This log entry collects the mean nearest-neighbour distance and formation energy of 9 crystals of space group Cmmm, calculated at the MACE-MPA-0 level in MACE. For reference, the mean atomic mass is read off the formula rather than calculated.

<table>
<tr><th>crystal</th><th>mean nearest-neighbour distance (Å)</th><th>formation energy (eV/atom)</th><th>mean atomic mass (u)</th></tr>
<tr><td>Zr3SiO8</td><td>1.944</td><td>-3.21</td><td>35.8</td></tr>
<tr><td>YNbO4</td><td>2.050</td><td>-3.14</td><td>41.0</td></tr>
<tr><td>CaLi4Ta4PbO14</td><td>2.054</td><td>-2.77</td><td>51.0</td></tr>
<tr><td>Sr4TiRuO8</td><td>2.128</td><td>-2.71</td><td>44.8</td></tr>
<tr><td>GeSnS2O2</td><td>2.178</td><td>-0.79</td><td>47.9</td></tr>
<tr><td>Hf2TaN</td><td>2.181</td><td>-0.71</td><td>138.0</td></tr>
<tr><td>Sc5InN6</td><td>2.237</td><td>-1.58</td><td>35.3</td></tr>
<tr><td>TiW7</td><td>2.744</td><td>-0.02</td><td>166.8</td></tr>
<tr><td>TaGa</td><td>2.808</td><td>-0.13</td><td>125.3</td></tr>
</table>

On the whole, formation energy and mean nearest-neighbour distance rise together. Where the formation energy is higher, the mean nearest-neighbour distance is mostly larger too. Compared with Sc5InN6, GeSnS2O2 has a higher formation energy, -0.79 eV/atom against -1.58 eV/atom, and nevertheless a smaller mean nearest-neighbour distance, 2.178 Å against 2.237 Å.

Among the 5 crystals that contain oxygen, the mean formation energy comes to -2.52 eV/atom, while the others have a mean of -0.61 eV/atom. Range of formation energy: from -3.21 eV/atom for Zr3SiO8 up to -0.02 eV/atom for TiW7.